The table lists 7 crystals of space group I4_1/amd together with their elastic constant C13, mean nearest-neighbour distance, shear modulus and refractive index. All values were calculated with PBEsol in the unnamed code.

```json
[
  {"crystal": "ThSiO4", "C13 (GPa)": 123.59, "mean nearest-neighbour distance (Å)": 1.763, "shear modulus (GPa)": 59.79, "long-wavelength refractive index": 1.94},
  {"crystal": "HfO2", "C13 (GPa)": 145.19, "mean nearest-neighbour distance (Å)": 2.055, "shear modulus (GPa)": 46.45, "long-wavelength refractive index": 2.05},
  {"crystal": "HfGeO4", "C13 (GPa)": 143.20, "mean nearest-neighbour distance (Å)": 1.811, "shear modulus (GPa)": 89.65, "long-wavelength refractive index": 2.09},
  {"crystal": "ZrGeO4", "C13 (GPa)": 142.42, "mean nearest-neighbour distance (Å)": 1.814, "shear modulus (GPa)": 84.41, "long-wavelength refractive index": 2.13},
  {"crystal": "TaBO4", "C13 (GPa)": 188.08, "mean nearest-neighbour distance (Å)": 1.565, "shear modulus (GPa)": 164.94, "long-wavelength refractive index": 2.27},
  {"crystal": "TiO2", "C13 (GPa)": 149.76, "mean nearest-neighbour distance (Å)": 1.928, "shear modulus (GPa)": 57.89, "long-wavelength refractive index": 2.58},
  {"crystal": "HfSiS4", "C13 (GPa)": 63.13, "mean nearest-neighbour distance (Å)": 2.205, "shear modulus (GPa)": 45.41, "long-wavelength refractive index": 2.97}
]
```

The mean nearest-neighbour distance ranges from 1.565 Å for TaBO4 to 2.205 Å for HfSiS4. So HfSiS4 has the largest value, and TaBO4 has the smallest. A tendency appears when we sort by the shear modulus. As the shear modulus becomes higher, the mean nearest-neighbour distance mostly becomes smaller. An exception to the trend: HfGeO4 has a higher shear modulus than ThSiO4 (89.65 GPa against 59.79 GPa), but a larger mean nearest-neighbour distance (1.811 Å against 1.763 Å).